**Sheets that contain titanium and their calculated mean nearest-neighbour distance, density of states near the Fermi level and layer spacing**

I used VASP 6.6.1 with PBE+D3(BJ) to calculate the mean nearest-neighbour distance, density of states near the Fermi level and layer spacing of 8 sheets that contain titanium, and the table lists the results.

```
crystal                        form  mean nearest-neighbour distance (Å)  DOS within 0.2 eV of the Fermi level (states/eV per atom)  layer spacing (Å)
Ti2Sn2SeS7                 2 layers                               2.4719                                                      0.163               5.74
TiSeS       turned 180°, Se over Se                               2.4519                                                      0.257               5.89
TiSe2                      4 layers                               2.5423                                                      0.306               5.91
TiSn2Se5S                  2 layers                               2.5970                                                      0.236               5.98
TiMoSe4                    4 layers                               2.5302                                                      0.569               6.26
TiTeSe         parallel, Se over Se                               2.6097                                                      0.427               6.27
TiClO                      2 layers                               2.1327                                                      0.528               7.54
ZrTiTe2N                   2 layers                               2.4765                                                      0.411               9.85
```

A higher density of states near the Fermi level usually goes together with a larger layer spacing in this table. The tendency does not hold for TiMoSe4 and ZrTiTe2N. The density of states near the Fermi level is 0.569 states/eV per atom for TiMoSe4 and 0.411 states/eV per atom for ZrTiTe2N, so it is higher for TiMoSe4, whereas the layer spacing of TiMoSe4 (6.26 Å) is smaller than that of ZrTiTe2N (9.85 Å). Of the crystals in the table, ZrTiTe2N has the largest layer spacing (9.85 Å) and Ti2Sn2SeS7 the smallest (5.74 Å).